This table lists 10 single layers that contain tellurium together with their mean nearest-neighbour distance, ionisation energy and electron affinity, each computed with PBEsol as implemented in GPAW 26.7.0.

```
crystal	mean nearest-neighbour distance (Å)	ionisation energy (eV)	electron affinity (eV)
FePTe3	2.453	4.74	4.676
WGeTe3	2.559	4.38	4.270
Pt3Te2Se4	2.565	5.32	4.253
AlGaTe2	2.570	4.97	3.603
GaIn5Te2Se4	2.641	5.70	4.303
PtTe2	2.669	4.76	4.056
In2Sb2Te3S3	2.698	4.96	4.748
ScSb3Te3Se3	2.789	5.18	4.510
Sc2GeTe4	2.823	5.29	4.563
GeBiSbTe4	2.966	4.96	4.164
```

Within this set, the electron affinity shows no evident dependence on the mean nearest-neighbour distance. Across the table, the electron affinity spans from 3.603 eV in AlGaTe2 up to 4.748 eV in In2Sb2Te3S3.